The table below lists the ionisation energy and band gap of 9 films that contain zinc. All values were calculated with r2SCAN+D4 in the unnamed code. The calculations start from structures relaxed with another method, r2SCAN.

```
crystal            crystal structure    film  ionisation energy (eV)  band gap (eV)
MgZn3Cd2O6(10-10)               P31m  15.3 Å                    5.82          1.375
ZnSe(11-20)                 wurtzite   6.1 Å                    6.18          2.807
MgZn2Cd3O6(10-10)               P31m  15.2 Å                    5.82          1.140
MgZn4S5(100)                    Imm2   5.7 Å                    6.27          3.083
MgZnSe2(11-20)                  P3m1   8.3 Å                    6.30          2.983
Zn2BeSe2S(11-20)                P3m1   7.6 Å                    6.15          3.038
ZnCd2S3(100)                      C2  18.0 Å                    6.28          2.035
ZnHgTeSe(11-20)                 P3m1   8.5 Å                    5.48          1.524
HgZnTe2(11-20)                   R3m  11.1 Å                    5.25          1.210
```

Among these crystals, MgZnSe2(11-20) reaches the highest ionisation energy. The crystal with the lowest ionisation energy is HgZnTe2(11-20). As a rule, a higher ionisation energy goes with a larger band gap, though the rule need not hold for every pair. ZnCd2S3(100) and Zn2BeSe2S(11-20) form an exception. The ionisation energy of ZnCd2S3(100) (6.28 eV) is higher than that of Zn2BeSe2S(11-20) (6.15 eV). Even so, the band gap of ZnCd2S3(100) (2.035 eV) is smaller than that of Zn2BeSe2S(11-20) (3.038 eV). The ionisation energy hardly separates MgZnSe2(11-20) (6.30 eV) from ZnCd2S3(100) (6.28 eV). The band gap does, with 2.983 eV against 2.035 eV.